Values of band gaps were calculated for 9 crystals that contain oxygen using PBEsol in FLEUR MaX-R8.1 and are tabulated here. Before the present calculations, each structure was relaxed with PBE. Unlike the other columns, the mean atomic mass follows from the formula alone.

```
crystal    structure  band gap (eV)  mean atomic mass (u)
Ca2TaTlO6     P4/mmm            0.0                    56
CdCuO2        P4/mmm            0.0                    52
Zn3CdO4        Pm-3m            0.0                    47
W2SiGeO8        Pmmm            0.0                    50
La2FeCoO6      Fm-3m            0.3                    49
SnO2        P4_2/nmc            0.7                    50
NaLaSn2O6      Fm-3m            1.2                    50
CuScO2      P6_3/mmc            2.3                    35
Mg3ZnO4         Cmmm            3.1                    25
```

There is an inverse tendency: where the band gap is larger, the mean atomic mass is usually lower. One exception is SnO2 compared with Zn3CdO4. Its band gap of 0.7 eV exceeds the 0.0 eV of Zn3CdO4, while its mean atomic mass of 50 u is higher than the 47 u of Zn3CdO4. The band gaps here come from PBEsol, which usually gives smaller values than measurement.